# A table of surface energy and work function for films with (100) faces

Below are 9 films with (100) faces. For each one the table gives the surface energy and work function, as calculated with PBE in CP2K.

```
crystal           crystal structure    film  surface energy (J/m²)  work function (eV)
ZrWTe8(100)                    P422  19.8 Å                   0.14               4.870
LaPt2Si2(100)                P4/nmm   8.6 Å                   1.21               4.082
Ti2O3(100)                     Pnma  15.8 Å                   1.33               4.800
CoNiMoSi6(100)                 I4mm   7.3 Å                   1.41               4.784
Zr4CoAu(100)                   I422  10.0 Å                   1.71               3.127
Ti3NiPt2Ge3(100)              I-4m2   6.2 Å                   1.98               4.366
TiTaRu2(100)                   Pmma   8.9 Å                   2.18               4.614
MnP(100)                       Pnma   7.8 Å                   2.34               4.709
WMoSi4(100)                  P4/nmm   6.4 Å                   2.72               4.895
```

For these crystals, work function and surface energy do not follow each other in any clear way.